# Sulfur-doped crystals that contain nitrogen: distance to the site's neighbours, maximum gap near the Fermi level and change in volume per atom

Here are 9 sulfur-doped crystals that contain nitrogen, each with its distance to the site's neighbours, maximum gap near the Fermi level and change in volume per atom as calculated with LDA in VASP.

| crystal | crystal structure | defect | mean distance to neighbours (Å) | max. gap near the Fermi level (eV) | change in volume (%) |
|---|---|---|---|---|---|
| BN | I-4m2 | S-doped, −2% biaxial strain in the (001) plane, cell of 32 atoms | 1.78 | 3.45 | 2.9 |
| Si2GeN4 | P2_1/m | S-doped, cell of 28 atoms | 2.32 | 1.70 | 3.0 |
| Si5GeN8 | Pm | S-doped, cell of 42 atoms | 2.11 | 3.52 | 3.3 |
| AlN | wurtzite | S-doped, cell of 36 atoms | 2.24 | 3.97 | 4.0 |
| Mg2SiSnN4 | I-4 | S-doped, cell of 32 atoms | 2.18 | 1.83 | 4.3 |
| GaAl3N4 | P3m1 | S-doped, cell of 32 atoms | 2.25 | 2.60 | 4.4 |
| Mg2SiGeN4 | Pc | S-doped, cell of 32 atoms | 2.33 | 2.63 | 4.5 |
| Si3N4 | P6_3/m | S-doped, cell of 28 atoms | 2.14 | 3.10 | 4.6 |
| ScAlInN3 | P3m1 | S-doped, cell of 24 atoms | 2.35 | 1.49 | 4.9 |

- On the whole, the distance to the site's neighbours drops as the maximum gap near the Fermi level rises, though not in every case.
- The tendency does not hold for S-doped AlN and S-doped BN. With 3.97 eV, S-doped AlN has a larger maximum gap near the Fermi level than S-doped BN (3.45 eV), while its distance to the site's neighbours, 2.24 Å, is larger than that of S-doped BN (1.78 Å).
- Likewise, S-doped Mg2SiGeN4 has a larger maximum gap near the Fermi level than S-doped Mg2SiSnN4, at 2.63 eV against 1.83 eV, and still a larger distance to the site's neighbours, at 2.33 Å against 2.18 Å.
- S-doped ScAlInN3 has the largest distance to the site's neighbours in the table, at 2.35 Å. S-doped BN has the smallest distance to the site's neighbours, at 1.78 Å.